Here 9 crystals of space group Pmn2_1 that contain aluminium appear with their lattice parameter a and band gap, each computed with PBE using CP2K 2026.2.

```
crystal   a (Å)  band gap (eV)
GaAlP2    3.898           1.68
InAlN2    3.330           0.97
AlInAsP   4.111           0.65
NbAlO4    3.195           2.38
Al2AsP    3.975           1.50
TiAlPdAs  3.592           0.00
ScTaAl2   3.799           0.00
AlInP2    4.044           1.43
Zr2AlP    3.771           0.00
```

AlInAsP has the largest lattice parameter a in the table, 4.111 Å, and NbAlO4 the smallest, 3.195 Å. Knowing the lattice parameter a tells us little about the band gap here. We split the table: the 5 crystals that contain phosphorus average 3.960 Å in lattice parameter a, the others 3.479 Å.